**Point defects in crystals that contain arsenic: density of states near the Fermi level and defect formation energy**

For 13 point defects in crystals that contain arsenic, the density of states near the Fermi level and defect formation energy were calculated with PBE, using GPAW 26.7.0, and are collected in the table that follows.

| crystal | crystal structure | defect | DOS within 0.4 eV of the Fermi level (states/eV per atom) | defect formation energy (eV) |
|---|---|---|---|---|
| CoNiSi2As2 | R3m | Si vacancy (next to 6 As, 3 Co and 1 Ni), cell of 23 atoms | 0.478 | 0.11 |
| SrPd2As2 | P4/nmm | Pd-on-As antisite (5-fold site), cell of 30 atoms | 0.492 | 1.42 |
| Ga2SbAs | R3m | Ga vacancy (next to 3 As and 1 Sb), cell of 27 atoms | 0.305 | 2.58 |
| ZrCuSiAs | P4/nmm | As vacancy, cell of 31 atoms | 0.236 | 2.11 |
| TaWAs4 | Cm | As-on-W antisite, cell of 36 atoms | 0.327 | 1.74 |
| Na2Re2AsP | P4mm | Re-on-Na antisite (next to 4 As, 4 Na, 1 P and 4 Re), +3% biaxial strain in the (001) plane, cell of 24 atoms | 0.587 | 2.78 |
| BaTi2As2O | P4/mmm | As interstitial, cell of 25 atoms | 0.482 | 1.59 |
| NiAs2 | Pa-3 | Ni-on-As antisite, cell of 24 atoms | 0.401 | 2.33 |
| Ga3Sb2As | P3m1 | Ga interstitial, cell of 25 atoms | 0.124 | 1.50 |
| AlGa4Sb3As2 | R3m | Al-on-Sb antisite (site 3 of 3), cell of 30 atoms | 0.186 | 1.60 |
| CuAgAs2S2 | Pmn2_1 | Cu-on-S antisite (next to 3 Ag and 1 As), cell of 24 atoms | 0.177 | 2.02 |
| CoAuAs2 | P-3m1 | As vacancy, cell of 35 atoms | 0.692 | 1.03 |
| InPt5As | P4/mmm | As-on-In antisite, cell of 28 atoms | 0.357 | 1.91 |

The defect formation energy ranges from 0.11 eV for the Si vacancy in CoNiSi2As2 to 2.78 eV for the Re-on-Na antisite in Na2Re2AsP. For these crystals, knowing the defect formation energy tells us little about the density of states near the Fermi level. For the As interstitial in BaTi2As2O and the Al-on-Sb antisite in AlGa4Sb3As2, the defect formation energies are nearly equal (1.59 eV, 1.60 eV), whereas the densities of states near the Fermi level, 0.482 states/eV per atom and 0.186 states/eV per atom, differ markedly. The defects are taken to be neutral, and their energies refer to atoms exchanged with the pure elements.